For 11 elemental crystals, the volume per atom and density were calculated in VASP at the RPBE+D4 level and are listed in the table.

| crystal | volume per atom (Å³) | density (g/cm³) |
|---|---|---|
| Mg (P6_3/mmc) | 23.26 | 1.74 |
| B (Pmmn) | 7.82 | 2.29 |
| C (diamond) | 5.59 | 3.57 |
| Ti (bcc) | 17.19 | 4.62 |
| Ge (Cmcm) | 18.20 | 6.63 |
| Ga (C2/c) | 17.35 | 6.67 |
| Te (P3_121) | 30.75 | 6.89 |
| Sb (fcc) | 25.45 | 7.94 |
| Hf (fcc) | 22.52 | 13.16 |
| Au (fcc) | 17.16 | 19.06 |
| Pt (fcc) | 15.05 | 21.52 |

The volume per atom varies without a clear pattern when the crystals are ordered by density. Mean atomic mass (u) divided by volume per atom (Å³) gives density once multiplied by 1.6605, which converts the result to g/cm³.